Using UPET with PET-OMat-S+D3(BJ), the elastic constant C44 and mean nearest-neighbour distance were calculated for 13 crystals that contain phosphorus, and the results are gathered in the table.

| crystal | structure | C44 (GPa) | mean nearest-neighbour distance (Å) |
|---|---|---|---|
| ZrPI | P3m1 | 12 | 2.695 |
| AlIn3Sb3P | R3m | 19 | 2.589 |
| ZrPCl | P3m1 | 10 | 2.574 |
| Mg3P2 | P-3m1 | 38 | 2.560 |
| InP | wurtzite | 26 | 2.550 |
| GaIn5P6 | P-4m2 | 44 | 2.508 |
| Al3In3As5P | P3m1 | 27 | 2.489 |
| Al3Ga3As5P | P3m1 | 36 | 2.431 |
| Al2InP3 | P3m1 | 35 | 2.382 |
| Al2GaP3 | P3m1 | 43 | 2.358 |
| AlP | R-3m | 36 | 2.294 |
| InBAsP | R3m | 41 | 2.138 |
| B4AsP3 | R3m | 132 | 1.956 |

The elastic constant C44 and the mean nearest-neighbour distance tend to run counter to each other, with a higher elastic constant C44 generally accompanied by a smaller mean nearest-neighbour distance. Not every crystal follows this pattern. Compare GaIn5P6 and AlP, whose elastic constant C44 values are 44 GPa and 36 GPa, respectively. Although the elastic constant C44 of GaIn5P6 is higher, its mean nearest-neighbour distance (2.508 Å) is larger than that of AlP (2.294 Å).

Splitting the table helps here: the 4 crystals that contain arsenic average 59 GPa in elastic constant C44, the remaining ones 29 GPa. Of all entries, B4AsP3 shows the highest elastic constant C44, 132 GPa, and ZrPCl the lowest, 10 GPa.